Mean nearest-neighbour distance and maximum zone-centre phonon frequency without LO shift computed for crystals of two elements

I calculated the mean nearest-neighbour distance and maximum zone-centre phonon frequency without LO shift of 9 crystals of two elements with PET-MAD-S 1.6, using UPET 0.3.1, and the values are collected in the table below.

```
crystal    structure  mean nearest-neighbour distance (Å)  max. phonon at Γ, no LO shift (cm⁻¹)
CuO         P4_2/mmc                                 1.93                                 544.1
MoC      zinc blende                                 2.03                                 522.5
AgF        rock salt                                 2.46                                 201.6
Ta3Sn          Pm-3n                                 2.72                                 178.8
ScSe       rock salt                                 2.73                                 249.4
WMo6            C2/m                                 2.73                                 215.1
Nb3Al          Fm-3m                                 2.83                                 298.5
CsCl       rock salt                                 3.49                                 102.3
CaY        CsCl type                                 3.62                                 174.1
```

- CaY comes out on top in mean nearest-neighbour distance at 3.62 Å, while CuO sits at the bottom with 1.93 Å.
- As far as I can see, maximum zone-centre phonon frequency without LO shift tends to drop as mean nearest-neighbour distance rises in this set.
- Compare Nb3Al with AgF. The mean nearest-neighbour distance of Nb3Al is 2.83 Å, that of AgF 2.46 Å, but the maximum zone-centre phonon frequency without LO shift of Nb3Al, 298.5 cm⁻¹, is higher than that of AgF, 201.6 cm⁻¹.